### Net spin moment per atom and work function for a set of films with (001) faces

The table lists the net spin moment per atom and work function of 9 films with (001) faces, calculated with PBEsol in GPAW 26.7.0.

| crystal | crystal structure | film | net moment per atom (μB) | work function (eV) |
|---|---|---|---|---|
| Ti4AlSi3(001) | – | 10 Å, Al at the surface | 0.2 | 4.25 |
| Co2Si(001) | Pnma | 7.0 Å | 0.4 | 4.76 |
| Ni(001) | – | 9 Å, Ni at the surface | 0.7 | 5.07 |
| Co2Cu(001) | P2/m | 6.1 Å | 1.2 | 5.04 |
| FeCoRu(001) | – | 12 Å, Ru at the surface | 1.4 | 5.43 |
| Co(001) | fcc | 10.4 Å | 1.7 | 4.80 |
| Fe2CoPt(001) | Cmcm | 8.1 Å | 2.0 | 4.93 |
| Fe2Ni(001) | Cmcm | 5.1 Å | 2.1 | 4.57 |
| Fe(001) | bcc | 11.2 Å | 2.4 | 4.03 |

FeCoRu(001) has the largest work function in the table, 5.43 eV, and Fe(001) the smallest, 4.03 eV. These data show no clear trend of work function with net spin moment per atom. For the 5 crystals that contain cobalt, the work function averages 4.99 eV. For the others it averages 4.48 eV.